# Computed surface energy and mean nearest-neighbour distance of films that contain germanium

The table lists the surface energy and mean nearest-neighbour distance of 9 films that contain germanium. All values were calculated with PET-MAD-S 1.6 in UPET.

| crystal | crystal structure | film | surface energy (J/m²) | mean nearest-neighbour distance (Å) |
|---|---|---|---|---|
| GeSnTe2(110) | P4/mmm | 9.2 Å | 0.258 | 2.9907 |
| Y2AlGe2Sn(100) | C2/m | 10.4 Å | 1.244 | 2.7439 |
| Hf3Ge2(100) | P4/mbm | 3.6 Å | 2.324 | 2.7378 |
| MoGe(10-10) | P6/mmm | 15.6 Å | 2.228 | 2.6144 |
| WSiGe(010) | Cmcm | 12.1 Å | 1.647 | 2.5810 |
| HfPtGe(110) | half-Heusler | 4.3 Å | 1.977 | 2.5596 |
| MoSiGe(010) | Fdd2 | 6.6 Å | 1.724 | 2.5536 |
| VGe2Sb(11-20) | R3m | 5.5 Å | 0.685 | 2.5165 |
| SiGe2Pb(11-20) | R3m | 4.2 Å | 0.694 | 2.4465 |

The mean nearest-neighbour distance does not follow the surface energy in any clear way in these data. Among these crystals, the mean nearest-neighbour distance of GeSnTe2(110) is largest, at 2.9907 Å. The mean nearest-neighbour distance of SiGe2Pb(11-20) is smallest, at 2.4465 Å.